# Computed elastic constant C11, elastic constant C44 and band gap for crystals that contain germanium

The table lists elastic constant C11, elastic constant C44 and band gap for 13 crystals that contain germanium, calculated with optB88-vdW in CP2K.

| crystal | structure | C11 (GPa) | C44 (GPa) | band gap (eV) |
|---|---|---|---|---|
| Ge3I5Br | P3m1 | 38 | 5.4 | 1.588 |
| Ge3I4Br2 | P-3m1 | 39 | 6.1 | 1.018 |
| GeIBr | P3m1 | 43 | 7.5 | 2.177 |
| Al2Ge2Te5 | P-3m1 | 53 | 2.1 | 0.000 |
| CdGeAs2 | I-42d | 76 | 33.7 | 0.000 |
| GeSb2Te2S2 | R3m | 78 | 25.6 | 0.492 |
| GeSn2Te2Se | P-3m1 | 80 | 43.4 | 0.239 |
| ZnGeP2 | I-42d | 116 | 45.6 | 1.006 |
| TiPdGe | half-Heusler | 167 | 66.5 | 0.684 |
| GeSnN2 | R-3m | 254 | 56.1 | 0.000 |
| ZrGeN2 | R-3m | 307 | 73.9 | 0.254 |
| Ge3N4 | Fd-3m | 323 | 209.8 | 1.686 |
| HfGeN2 | R-3m | 329 | 72.4 | 0.549 |

Elastic constant C11 and elastic constant C44 tend to rise together: where elastic constant C11 is higher, elastic constant C44 is usually higher. The tendency does not hold for Al2Ge2Te5 and Ge3I4Br2. Despite a higher elastic constant C11 (53 GPa against 39 GPa), Al2Ge2Te5 has a lower elastic constant C44, 2.1 GPa against 6.1 GPa. HfGeN2 has the highest elastic constant C11, 329 GPa. Ge3I5Br has the lowest, 38 GPa.